The values of formation energy and mean nearest-neighbour distance shown here for 11 crystals that contain vanadium come from LAK calculations carried out in VASP. The column for mean atomic mass is derived from the formula alone and is not a calculated result.

| crystal | structure | formation energy (eV/atom) | mean atomic mass (u) | mean nearest-neighbour distance (Å) |
|---|---|---|---|---|
| Li3VS4 | P-43m | -1.324 | 25 | 2.271 |
| HfV4N5 | I4/m | -1.268 | 45 | 2.011 |
| V2WN3 | P-62c | -0.962 | 55 | 2.116 |
| TiVWN3 | Imm2 | -0.897 | 54 | 2.082 |
| V2PC | P6_3/mmc | -0.735 | 36 | 2.170 |
| Ta2VC3 | P-3m1 | -0.597 | 75 | 2.186 |
| VPt | Pmma | -0.594 | 123 | 2.686 |
| VWCS | R3m | -0.314 | 70 | 2.225 |
| VNiSi | half-Heusler | -0.263 | 46 | 2.382 |
| Ta2VMo3 | P4/mmm | -0.137 | 117 | 2.768 |
| VMo3 | Immm | -0.099 | 85 | 2.728 |

- The formation energy ranges from -1.324 eV/atom for Li3VS4 up to -0.099 eV/atom for VMo3.
- The formation energy and the mean nearest-neighbour distance go roughly together in this table, in that a higher formation energy usually comes with a larger mean nearest-neighbour distance.
- One exception is TiVWN3 against Li3VS4: TiVWN3 has the higher formation energy (-0.897 eV/atom against -1.324 eV/atom), yet its mean nearest-neighbour distance is smaller, at 2.082 Å compared with 2.271 Å.
- The formation energy of Ta2VC3 and of VPt is nearly identical, at -0.597 eV/atom and -0.594 eV/atom, yet the mean nearest-neighbour distance is 2.186 Å for Ta2VC3 and 2.686 Å for VPt.
- Averaged over the 3 entries that contain nitrogen, the formation energy comes to -1.042 eV/atom, against -0.508 eV/atom for the remaining crystals.